### Crystals of space group I4/mmm that contain molybdenum: elastic constant C13, elastic constant C12, elastic constant C44 and shear modulus

Below are 10 crystals of space group I4/mmm that contain molybdenum. For each one, the table gives elastic constant C13, elastic constant C12, elastic constant C44 and shear modulus. The values come from EAM calculations in LAMMPS.

| crystal | C13 (GPa) | C12 (GPa) | C44 (GPa) | shear modulus (GPa) |
|---|---|---|---|---|
| Ta2Mo3 | 171 | 172.6 | 101 | 95.0 |
| TiMo2 | 144 | 146.4 | 103 | 96.1 |
| TaMo2 | 174 | 176.8 | 104 | 100.1 |
| Ta2Mo5 | 175 | 175.8 | 105 | 103.6 |
| TiMo8 | 159 | 161.9 | 109 | 113.2 |
| TaW2Mo2 | 191 | 189.7 | 124 | 121.2 |
| WMo8 | 180 | 179.7 | 118 | 126.9 |
| WMo2 | 204 | 203.1 | 126 | 132.9 |
| TaW5Mo2 | 191 | 190.1 | 137 | 134.9 |
| W4Mo3 | 195 | 194.5 | 136 | 140.2 |

W4Mo3 has the highest shear modulus, at 140.2 GPa. Ta2Mo3 has the lowest, at 95.0 GPa. Compare shear modulus and elastic constant C44. In most cases, the crystal with the higher shear modulus also has the higher elastic constant C44. Compare WMo8 with TaW2Mo2. WMo8 has the higher shear modulus: 126.9 GPa against 121.2 GPa. Its elastic constant C44 is lower, though: 118 GPa against 124 GPa. Consider the 5 crystals that contain tungsten. On average their shear modulus is 131.2 GPa. The remaining crystals average 101.6 GPa.